Effective electron mass, birefringence and static permittivity of crystals that contain magnesium

I calculated the effective electron mass, birefringence and static permittivity of 8 crystals that contain magnesium with PBEsol in VASP 6.6.1, and the table below lists the results.

| crystal | electron mass (mₑ) | birefringence, extraordinary less ordinary index | static relative permittivity |
|---|---|---|---|
| Ba2MgWO6 (Fm-3m) | 1.04 | 0.000 | 21 |
| KLiMgTe2 (I-4m2) | 0.20 | -0.042 | 12 |
| MgAl4PbO8 (F-43m) | 1.79 | 0.000 | 10 |
| MgGaInO4 (R3m) | 0.24 | -0.054 | 10 |
| Mg2GeO4 (I-42d) | 0.35 | -0.015 | 10 |
| Mg2SiO4 (I-42d) | 0.40 | -0.015 | 9 |
| Cs2MgZnF6 (Fm-3m) | 0.48 | 0.000 | 8 |
| Mg3CdO4 (P-43m) | 0.28 | 0.000 | 7 |

The largest effective electron mass here belongs to MgAl4PbO8, at 1.79 mₑ. At the other end is KLiMgTe2, with 0.20 mₑ. Where the birefringence is higher, the effective electron mass tends to be larger too, with some exceptions. An exception I find is Mg3CdO4, whose birefringence (0.000) is higher than that of Mg2SiO4 (-0.015) while its effective electron mass (0.28 mₑ) is smaller than that of Mg2SiO4 (0.40 mₑ).